Calculated density of states near the Fermi level and work function of films with (11-20) faces

The data set covers 6 films with (11-20) faces. Their density of states near the Fermi level and work function are computed values, from BLYP calculations run in SIESTA. All structures were relaxed with PBE in an earlier step, and were not relaxed again for these calculations.

```
crystal         crystal structure   film  DOS within 0.2 eV of the Fermi level (states/eV per atom)  work function (eV)
PtRh(11-20)                  R-3m  9.7 Å                                                        1.9                 4.6
Cr2SbAs(11-20)              P-6m2  5.7 Å                                                        0.5                 4.1
TaVC2(11-20)                 R-3m  6.2 Å                                                        0.6                 3.6
NbWCN(11-20)                 P3m1  4.4 Å                                                        0.8                 3.5
TaS(11-20)                WC type  8.2 Å                                                        0.7                 3.4
TiCu(11-20)               WC type  4.1 Å                                                        1.3                 3.0
```

PtRh(11-20) has the largest work function of all entries, at 4.6 eV. At the other end is TiCu(11-20), with 3.0 eV. Across these entries, density of states near the Fermi level does not follow work function in any obvious way.